For 15 crystals of space group I4/mcm that contain oxygen we computed the density and lattice parameter a with PBEsol in Quantum ESPRESSO, and the results are collected in the table. We list the mean atomic mass as well, but it is fixed by the formula and not computed in these runs.

| crystal | density (g/cm³) | a (Å) | mean atomic mass (u) |
|---|---|---|---|
| GePb3O5 | 9.47 | 6.90 | 86.0 |
| PbTiO3 | 8.36 | 5.53 | 60.6 |
| SrPbO3 | 7.77 | 5.83 | 68.6 |
| MgHfO3 | 6.84 | 5.53 | 50.2 |
| AlInO3 | 6.37 | 5.25 | 38.0 |
| SrMoO3 | 6.25 | 5.58 | 46.3 |
| Ba3GeO5 | 6.12 | 7.27 | 62.7 |
| SrMnO3 | 5.91 | 5.33 | 38.1 |
| SrNbO3 | 5.88 | 5.65 | 45.7 |
| Ba3SiO5 | 5.84 | 7.25 | 57.8 |
| SrZrO3 | 5.50 | 5.74 | 45.4 |
| CaMoO3 | 5.24 | 5.44 | 36.8 |
| SrTiO3 | 5.18 | 5.49 | 36.7 |
| CaTiO3 | 4.08 | 5.34 | 27.2 |
| MgTiO3 | 3.86 | 5.25 | 24.0 |

- A larger lattice parameter a is usually found in the crystals with a higher mean atomic mass, although not in every case.
- The tendency does not hold for PbTiO3 and SrZrO3. The mean atomic mass of PbTiO3 is higher, 60.6 u compared with 45.4 u, but its lattice parameter a, 5.53 Å, is smaller than that of SrZrO3, 5.74 Å.
- The lattice parameter a rises step by step in the series MgTiO3 5.25 Å, CaTiO3 5.34 Å, SrTiO3 5.49 Å, where only one element changes, each time to the one below it in the same group.